### Crystals that contain tungsten: Poisson's ratio, elastic constant C33 and elastic constant C12

Each row holds one of 9 crystals that contain tungsten, with its Poisson's ratio, elastic constant C33 and elastic constant C12 as calculated by PBEsol in the unnamed code.

```
crystal	Poisson's ratio	C33 (GPa)	C12 (GPa)
HfTiWC3 (P3m1)	0.21	535.4	141
TiWGe2 (P4mm)	0.27	345.7	111
WN (WC type)	0.30	747.9	205
TiWSi2Ge2 (P4mm)	0.19	347.4	141
VWCN (P3m1)	0.20	907.8	220
Ti2AlW (P4/mmm)	0.28	218.9	116
WO2 (rutile)	0.28	544.8	349
VW3N4 (P-6m2)	0.27	795.3	197
Ta2WCN2 (P3m1)	0.22	874.6	233
```

The table's highest elastic constant C33 belongs to VWCN (907.8 GPa), its lowest to Ti2AlW (218.9 GPa). The data show a tendency for the elastic constant C33 to follow the elastic constant C12, so crystals with a higher elastic constant C12 mostly show a higher elastic constant C33. The tendency does not hold for WO2 and VWCN. Although WO2 has a higher elastic constant C12 (349 GPa, against 220 GPa for VWCN), its elastic constant C33 of 544.8 GPa is lower than the 907.8 GPa of VWCN. The 4 crystals that contain nitrogen have a mean elastic constant C33 of 831.4 GPa. The others average 398.4 GPa.